## A look at the shear modulus and elastic constant C13 of crystals that contain germanium

What follows is a table of shear modulus and elastic constant C13 for 13 crystals that contain germanium, all of it calculated with MACE-MPA-0 in MACE.

| crystal | shear modulus (GPa) | C13 (GPa) |
|---|---|---|
| TiWSi2Ge2 (P4mm) | 99.18 | 69.50 |
| Hf3Co3Si2Ge (P-6) | 92.52 | 148.34 |
| GdCo2SiGe (I4mm) | 74.86 | 96.10 |
| ZrPtGe2 (P4/nmm) | 74.23 | 95.13 |
| Ti3Co3SiGe2 (P-62m) | 71.10 | 162.74 |
| Ti2V2SiGe (P4mm) | 69.79 | 76.00 |
| Mn6SiGeC2 (P4/mmm) | 64.33 | 46.84 |
| Ni3Si2Ge (Pmm2) | 63.24 | 119.33 |
| Si2Ge (I-4m2) | 44.72 | 58.03 |
| Si4Ge2SnC3 (P3m1) | 20.56 | 49.87 |
| GeSnPb7C7 (P3m1) | 15.53 | 40.67 |
| Ge3Pb2C (P3m1) | 12.25 | 22.83 |
| GePb4 (R-3m) | 5.92 | 24.76 |

I see a general tendency for the elastic constant C13 to be higher when the shear modulus is higher. It is a tendency, not a law. The tendency does not hold for TiWSi2Ge2 compared with Ti3Co3SiGe2. Although the shear modulus of TiWSi2Ge2 is higher (99.18 GPa against 71.10 GPa), its elastic constant C13, 69.50 GPa, is lower than the 162.74 GPa of Ti3Co3SiGe2.